### Results for crystals of space group P6/mmm that contain palladium: lattice parameter a and density

Below are the lattice parameter a and density of 14 crystals of space group P6/mmm that contain palladium. They were calculated, not measured. The method was PBEsol, and the program was VASP. The mean atomic mass depends only on the formula. It is not an output of the calculations.

| crystal | a (Å) | density (g/cm³) | mean atomic mass (u) |
|---|---|---|---|
| PdC6 | 4.316 | 4.49 | 25.50 |
| Li2Pd | 4.184 | 4.93 | 40.10 |
| NiPd | 4.887 | 9.53 | 82.56 |
| La2Al3Ga3Pd4 | 5.432 | 7.62 | 82.80 |
| La2Zn3Pd4Ge3 | 5.393 | 8.60 | 93.13 |
| CaPd5 | 5.256 | 9.06 | 95.36 |
| NaYPd10 | 5.212 | 9.45 | 98.01 |
| FePdSn2 | 5.431 | 8.85 | 99.92 |
| NaLaPd10 | 5.278 | 9.65 | 102.18 |
| SrPd5 | 5.362 | 9.49 | 103.29 |
| CaHfPd10 | 5.136 | 10.49 | 106.90 |
| BaPd5 | 5.468 | 9.92 | 111.57 |
| LaPd2 | 4.483 | 8.97 | 117.25 |
| YbPd5 | 5.201 | 11.38 | 117.53 |

A crystal's mean atomic mass gives no clear hint of its lattice parameter a in this set. BaPd5 has the largest lattice parameter a of the table, 5.468 Å. Li2Pd has the smallest, 4.184 Å. The lattice parameter a increases at every step of the series CaPd5 5.256 Å, SrPd5 5.362 Å, BaPd5 5.468 Å. Only one element is replaced, each time by the next one down its group.